Worked example: formation energy and volume per atom of crystals of space group Pm-3m

Here 7 crystals of space group Pm-3m are set out with their formation energy and volume per atom. None of these figures is measured: each was computed with HSE06 in VASP.

| crystal | formation energy (eV/atom) | volume per atom (Å³) |
|---|---|---|
| CaSn3Se4 | -0.8530 | 27.0 |
| Ca3SnSe4 | -1.7589 | 26.6 |
| Ca3SnO | -1.6845 | 22.6 |
| TiTa3C4 | -0.8521 | 10.8 |
| Sn3PbTe4 | -0.3137 | 32.7 |
| Ta3MoC4 | -0.4892 | 10.8 |
| ZrTa3C4 | -0.8119 | 11.4 |

Setting the formation energy against the volume per atom, we find no consistent pattern in these crystals. CaSn3Se4 and TiTa3C4 have almost the same formation energy, -0.8530 eV/atom and -0.8521 eV/atom, but clearly different volumes per atom: 27.0 Å³ and 10.8 Å³.